# Crystals that contain lead: calculated elastic constant C11 and mean nearest-neighbour distance

Here I collect 8 crystals that contain lead and give their elastic constant C11 and mean nearest-neighbour distance, each calculated with SevenNet-l3i5 using SevenNet 0.13.0.

| crystal | C11 (GPa) | mean nearest-neighbour distance (Å) |
|---|---|---|
| PbBiO3 (cubic perovskite) | 218.4 | 2.37 |
| Sr2ZrPbO6 (P4/mmm) | 221.2 | 2.28 |
| GePb (wurtzite) | 39.7 | 2.79 |
| NbGaPb2O6 (P4/mmm) | 277.0 | 2.14 |
| InRePb2O6 (Fm-3m) | 221.7 | 2.18 |
| HgSnPb4Se6 (P-3m1) | 60.3 | 3.03 |
| La2TiPbO6 (R-3) | 182.9 | 2.13 |
| HgPbSe2 (P3m1) | 41.9 | 2.79 |

I find the largest mean nearest-neighbour distance for HgSnPb4Se6, 3.03 Å, and the smallest for La2TiPbO6, 2.13 Å. Crystals with a higher elastic constant C11 mostly have a smaller mean nearest-neighbour distance. Sr2ZrPbO6 and La2TiPbO6 go against this: with 221.2 GPa against 182.9 GPa, Sr2ZrPbO6 has the higher elastic constant C11, while its mean nearest-neighbour distance (2.28 Å) is larger than that of La2TiPbO6 (2.13 Å).